## Calculated density and lattice parameter a of crystals of space group Pm-3n

Listed here are 9 crystals of space group Pm-3n together with their density and lattice parameter a, as calculated in VASP 6.6.1 at the SCAN level.

| crystal | density (g/cm³) | a (Å) |
|---|---|---|
| Ta3Au | 17.9 | 5.160 |
| Mo3Ge | 10.0 | 4.925 |
| GaMo3 | 9.9 | 4.932 |
| Zr3Hg | 9.2 | 5.556 |
| Mo3Si | 9.0 | 4.880 |
| Nb3Sn | 8.9 | 5.285 |
| Nb3Ga | 8.5 | 5.146 |
| Nb3Al | 7.4 | 5.166 |
| Cr3Si | 6.9 | 4.458 |

Of the crystals listed, Ta3Au has the highest density (17.9 g/cm³) and Cr3Si the lowest (6.9 g/cm³). No clear trend links the density to the lattice parameter a among these crystals. Ta3Au and Nb3Ga have almost the same lattice parameter a (5.160 Å and 5.146 Å) but clearly different values of density (17.9 g/cm³ and 8.5 g/cm³).